### Density and mean nearest-neighbour distance across crystals of three elements

For 14 crystals of three elements the density and mean nearest-neighbour distance were computed with PBEsol, using GPAW, and the results are listed below. Keep in mind that the average atomic mass is simply worked out from the formula and involves no calculation of the crystal.

| crystal | mean atomic mass (u) | density (g/cm³) | mean nearest-neighbour distance (Å) |
|---|---|---|---|
| NbMoO5 (I4mm) | 38 | 3.55 | 1.8590 |
| Si3GeC2 (P6_3mc) | 30 | 3.85 | 1.9764 |
| NbSnO4 (Cmmm) | 46 | 6.34 | 2.0307 |
| Cu6SeS5 (Cm) | 52 | 5.11 | 2.2123 |
| YAuS2 (R-3m) | 87 | 5.58 | 2.3923 |
| Al3GaPd2 (Fmm2) | 61 | 6.29 | 2.6056 |
| Ge2SnPb (Cm) | 118 | 6.56 | 2.6677 |
| BaCuGe3 (Fmm2) | 84 | 6.73 | 2.6821 |
| BaPd2As2 (Fmmm) | 100 | 8.01 | 2.7292 |
| In4BiP3 (I4mm) | 95 | 6.58 | 2.7303 |
| KNbSe2 (P6_3/mmc) | 72 | 5.45 | 2.7525 |
| CsAgCl2 (P-3m1) | 78 | 4.61 | 2.9236 |
| InSiPb (P6_3/mmc) | 117 | 8.19 | 3.0133 |
| Pb4TeSe3 (Pm-3m) | 149 | 8.39 | 3.0909 |

Looking at the density, the range runs from 3.55 g/cm³ for NbMoO5 up to 8.39 g/cm³ for Pb4TeSe3. The mean atomic mass and the density broadly move together here. A higher mean atomic mass usually means a higher density, though not in every case. CsAgCl2 goes against this. Its mean atomic mass is higher than that of NbSnO4 (78 u against 46 u), yet its density is lower (4.61 g/cm³ against 6.34 g/cm³). Heavier atoms do not make CsAgCl2 denser here, because they take up more room than those of NbSnO4: 28.07 Å³ per atom against 12.02 Å³. Density is mean atomic mass over volume per atom, and in this case the larger volume wins out. Likewise, Ge2SnPb has a higher mean atomic mass than BaCuGe3 (118 u and 84 u), while the density of Ge2SnPb, 6.56 g/cm³, is lower than the 6.73 g/cm³ found for BaCuGe3. Among the crystals, 3 contain lead. Their average density is 7.71 g/cm³, against 5.65 g/cm³ for the rest of the table.